This entry gives lattice parameter a and formation energy for 9 crystals of space group P-42m that contain nitrogen. The values come from MACE-MPA-0 calculations in MACE.

<table>
<tr><th>crystal</th><th>a (Å)</th><th>formation energy (eV/atom)</th></tr>
<tr><td>ScAl2GaN4</td><td>4.535</td><td>-1.195</td></tr>
<tr><td>Ga5InAs2N8</td><td>4.726</td><td>0.004</td></tr>
<tr><td>Al2Ga5InN8</td><td>4.575</td><td>-0.668</td></tr>
<tr><td>Sc2Ga5InN8</td><td>4.682</td><td>-0.662</td></tr>
<tr><td>ScIn6BN8</td><td>4.830</td><td>-0.173</td></tr>
<tr><td>AlGaB2N4</td><td>4.003</td><td>-0.793</td></tr>
<tr><td>AlGaIn2N4</td><td>4.704</td><td>-0.425</td></tr>
<tr><td>AlIn6BN8</td><td>4.757</td><td>-0.148</td></tr>
<tr><td>GaIn6BN8</td><td>4.775</td><td>-0.030</td></tr>
</table>

A larger lattice parameter a mostly goes with a higher formation energy in this table. ScIn6BN8 goes against this: its lattice parameter a is larger than that of Ga5InAs2N8 (4.830 Å against 4.726 Å), yet its formation energy is lower (-0.173 eV/atom against 0.004 eV/atom). ScIn6BN8 has the largest lattice parameter a in the table, 4.830 Å. AlGaB2N4 has the smallest lattice parameter a, 4.003 Å. Crystals that contain aluminium number 5. On average their lattice parameter a is 4.515 Å. For the remaining crystals it is 4.753 Å.